**The densities of states near the Fermi level of crystals of space group P4mm**

We computed the densities of states near the Fermi level of 14 crystals of space group P4mm at the PBEsol level in GPAW, and the table gathers the values. The mean atomic mass is not produced by the calculations but is fixed by the formula.

```
crystal      mean atomic mass (u)  DOS within 0.2 eV of the Fermi level (states/eV per atom)
HgSn2Pb2Te5                 149.0                                                       0.31
LaYCo2Si2                    67.0                                                       0.78
Al3Ni2Cu                     43.6                                                       0.35
InAuSeS                     105.7                                                       0.23
AlCoNiRe                     82.7                                                       0.78
Ba2VAsN4                     57.1                                                       0.18
Al2CoCu3                     50.6                                                       0.41
CrFeCu2Sb2                   79.7                                                       0.91
TiGaNiRu                     69.3                                                       0.39
CuAsO2                       42.6                                                       0.27
TaMo2SbN2                    87.1                                                       0.45
Al2CuSn                      59.1                                                       0.33
CrReO6                       41.8                                                       0.27
In3Au3As2N2                 111.3                                                       0.33
```

The density of states near the Fermi level ranges from 0.18 states/eV per atom for Ba2VAsN4 to 0.91 states/eV per atom for CrFeCu2Sb2. The mean atomic mass and the density of states near the Fermi level vary largely independently of each other across the table.